### Crystals that contain manganese: net spin moments per atom

The following table contains calculated net spin moments per atom for 14 crystals that contain manganese. The calculations used PBEsol as implemented in GPAW 26.7.0. Structural relaxation preceded these calculations and was performed with PBE. The column of mean atomic mass depends only on the formula of each crystal, not on the calculations.

| crystal | mean atomic mass (u) | net moment per atom (μB) |
|---|---|---|
| Mn2PCl (R-3m) | 44 | 0.00 |
| CaLi3MnAs3 (R-3) | 43 | 0.00 |
| Mn2TeSe (P-6m2) | 79 | 0.00 |
| MnCu7Sb4 (Amm2) | 82 | 0.26 |
| MnIn4Cu (I422) | 96 | 0.39 |
| Ca4MnS5 (P-6m2) | 38 | 0.50 |
| Mn2ZnS4 (spinel) | 43 | 0.58 |
| Mn2Al2GaSi (P4mm) | 44 | 0.62 |
| ScMn6Sn6 (P6/mmm) | 84 | 0.98 |
| Mn2CoCuGeSn (P-6m2) | 71 | 1.06 |
| MgMn2F6 (P-3m1) | 28 | 1.11 |
| MnPtAs (half-Heusler) | 108 | 1.34 |
| MnPtSb (half-Heusler) | 124 | 1.35 |
| MnCoNi2 (Pmmm) | 58 | 1.49 |

The mean atomic mass does not vary in any consistent way with the net spin moment per atom among these crystals.